This table covers 10 crystals that contain selenium. For each crystal it gives the minimum direct gap, mean nearest-neighbour distance and effective hole mass. The values come from calculations with PW91, run in GPAW.

```
crystal	minimum direct gap (eV)	mean nearest-neighbour distance (Å)	hole mass (mₑ)
BeCdSeS (R3m)	1.833	2.25	0.388
ZnCdSeS (R3m)	1.024	2.43	0.243
ZnSe (zinc blende)	1.145	2.48	0.218
MgCdSeS (R3m)	1.587	2.52	0.409
Mg4TeSeS2 (P3m1)	1.434	2.52	0.492
ZnSn2SeS2 (P3m1)	1.704	2.56	0.858
MgSe (wurtzite)	2.570	2.59	0.507
MgSe (rock salt)	2.435	2.75	0.353
CaSe (rock salt)	3.015	2.98	0.406
SrSe (rock salt)	2.842	3.15	0.437
```

Among these crystals, the minimum direct gap is largest for CaSe (3.015 eV). It is smallest for ZnCdSeS (1.024 eV). As a rule, a larger minimum direct gap goes with a larger mean nearest-neighbour distance in this table. Compare BeCdSeS with Mg4TeSeS2. The minimum direct gap is larger for BeCdSeS (1.833 eV against 1.434 eV). The mean nearest-neighbour distance is smaller for BeCdSeS (2.25 Å against 2.52 Å). This runs against the tendency. Of the crystals in the table, 3 contain zinc. For these, the minimum direct gap averages 1.291 eV. For the rest, it averages 2.245 eV.